The table lists the band gap and interlayer binding energy of 8 sheets that contain zirconium. All values were calculated with PBE+D3(BJ) in VASP 6.6.1.

| crystal | form | band gap (eV) | binding energy of the two layers (J/m²) |
|---|---|---|---|
| ZrSeS | parallel, S over Se | 0.48 | 0.2742 |
| ZrTiBr2 | turned 180°, Br over Ti | 0.00 | 0.3685 |
| ZrTeSe | parallel, Se over Se | 0.00 | 0.4700 |
| ZrAsBr | turned 180°, As over As | 0.86 | 0.3117 |
| ZrTe2 | turned 180°, Te over a deeper Te | 0.00 | 0.4741 |
| ZrCl | turned 180°, Cl over Zr | 0.00 | 0.3207 |
| ZrBrN | turned 180°, Br over Br | 1.56 | 0.2300 |
| ZrS2 | parallel, S over Zr | 0.92 | 0.3403 |

Where the band gap is larger, the interlayer binding energy is mostly lower. ZrS2 and ZrSeS break the tendency. With 0.92 eV, the band gap of ZrS2 is larger than the 0.48 eV of ZrSeS. Its interlayer binding energy, 0.3403 J/m², is higher than the 0.2742 J/m² of ZrSeS. The interlayer binding energy is highest for ZrTe2 and lowest for ZrBrN. The values are 0.4741 J/m² and 0.2300 J/m².